## Effective hole mass, electronic permittivity and volume per atom across crystals that contain thallium

For 13 crystals that contain thallium, the effective hole mass, electronic permittivity and volume per atom were calculated with PBE, using Quantum ESPRESSO 7.5. The results are collected in the table that follows. No calculation was needed for the mean atomic mass, which is fixed by the composition of each crystal. Volumes obtained with PBE tend to be a little larger than measured ones, so the corresponding densities are somewhat low.

\begin{tabular}{lrrrr}
\hline
crystal & hole mass (mₑ) & electronic relative permittivity & mean atomic mass (u) & volume per atom (Å³) \\
\hline
MgTlH3 (cubic perovskite) & 0.416 & 7.005 & 46.34 & 13.2 \\
RbTlF4 (P4/mbm) & 1.327 & 2.447 & 60.97 & 20.4 \\
ScTlS2 (P6\_3/mmc) & 0.344 & 8.576 & 78.36 & 23.5 \\
KTlCl2 (P-3m1) & 1.347 & 3.047 & 78.59 & 33.5 \\
KTlBr2 (P-3m1) & 1.196 & 3.355 & 100.82 & 38.2 \\
CsTlHBr (P4mm) & 0.779 & 3.586 & 104.55 & 38.9 \\
TlCl (zinc blende) & 1.741 & 2.873 & 119.91 & 46.6 \\
CsTlBr2 (P-3m1) & 1.650 & 3.277 & 124.27 & 44.2 \\
KTlI2 (P-3m1) & 1.227 & 3.829 & 124.32 & 45.7 \\
NbTl3Se4 (I-43m) & 0.722 & 7.726 & 127.74 & 32.5 \\
CsTlIBr (P4/mmm) & 0.608 & 3.525 & 136.02 & 49.5 \\
TlBr (zinc blende) & 1.455 & 3.130 & 142.14 & 52.4 \\
TlI (zinc blende) & 1.239 & 3.441 & 165.64 & 62.5 \\
\hline
\end{tabular}

As a rule, though not without exceptions, the electronic permittivity falls as the effective hole mass rises. The tendency does not hold everywhere. For CsTlBr2, the effective hole mass is 1.650 mₑ, above the 1.327 mₑ of RbTlF4, but the electronic permittivity of CsTlBr2, 3.277, is higher than that of RbTlF4, 2.447.

In the series KTlCl2 3.047, KTlBr2 3.355, KTlI2 3.829, only one element changes, moving down a group of the periodic table, and the electronic permittivity rises at every step. The highest electronic permittivity in the table belongs to ScTlS2 (8.576), the lowest to RbTlF4 (2.447).